The table below lists the surface energy and mean nearest-neighbour distance of 7 films that contain phosphorus, all calculated with PET-OMat-S in UPET 0.3.1.

```
crystal           crystal structure    film  surface energy (J/m²)  mean nearest-neighbour distance (Å)
Al5SbAs3P(11-20)                R3m   4.0 Å                    0.5                                 2.41
TiP(11-20)                 P6_3/mmc   6.9 Å                    1.6                                 2.39
YNi2P2(100)                  I4/mmm   5.7 Å                    1.4                                 2.34
Co2PBr(11-20)                 P-6m2   9.8 Å                    0.6                                 2.25
Ni2P(10-10)                   P-62m   5.0 Å                    1.4                                 2.23
BP(110)                 zinc blende  16.0 Å                    1.9                                 1.95
B2PN(11-20)                     R3m  10.1 Å                    0.3                                 1.64
```

A quick scan shows that the surface energy ranges from 0.3 J/m² for B2PN(11-20) up to 1.9 J/m² for BP(110). In this set of crystals, the surface energy does not tell us much about the mean nearest-neighbour distance. The two show no clear connection.